This table holds 15 films with (010) faces that contain oxygen. Each row gives the electron affinity, band gap and ionisation energy, calculated with r2SCAN in the unnamed code. The crystal structures come from an earlier relaxation with PBEsol.

| crystal | crystal structure | film | electron affinity (eV) | band gap (eV) | ionisation energy (eV) |
|---|---|---|---|---|---|
| Na2PbO2(010) | P2_12_12_1 | 6.8 Å | 2.13 | 1.70 | 3.827 |
| Ba2LaTaO6(010) | C2/m | 6.0 Å | 1.97 | 2.73 | 4.696 |
| ZrTiPb2O6(010) | Amm2 | 4.0 Å | 3.44 | 1.74 | 5.188 |
| TiSiN2O(010) | Cc | 11.6 Å | 3.16 | 2.21 | 5.371 |
| In4Te3O3(010) | Cm | 8.3 Å | 4.53 | 1.17 | 5.702 |
| SrTaNO2(010) | Pmc2_1 | 17.2 Å | 3.74 | 1.97 | 5.709 |
| TiVO4(010) | Pc | 9.1 Å | 5.42 | 0.29 | 5.712 |
| Ta2O5(010) | Pmmn | 19.5 Å | 4.42 | 1.46 | 5.878 |
| MgZn3O4(010) | Cm | 6.5 Å | 3.80 | 2.28 | 6.081 |
| GeTe2O6(010) | P2_1/c | 10.3 Å | 4.11 | 3.00 | 7.116 |
| SbPO4(010) | P2_1/m | 7.3 Å | 2.76 | 4.41 | 7.175 |
| HfTiO4(010) | Pc | 14.8 Å | 4.28 | 3.37 | 7.645 |
| NbAlO4(010) | Pnc2 | 6.9 Å | 4.65 | 3.24 | 7.883 |
| SiO2(010) | Pna2_1 | 7.0 Å | 4.07 | 4.24 | 8.310 |
| SnO2(010) | Pbca | 4.8 Å | 5.69 | 2.92 | 8.616 |

- At the top of the band gap scale stands SbPO4(010), with 4.41 eV. At the bottom stands TiVO4(010), with 0.29 eV.
- Crystals with a larger band gap mostly have a higher ionisation energy as well.
- An exception is Ba2LaTaO6(010) against Ta2O5(010). Its band gap is larger (2.73 eV against 1.46 eV), yet its ionisation energy is lower (4.696 eV against 5.878 eV).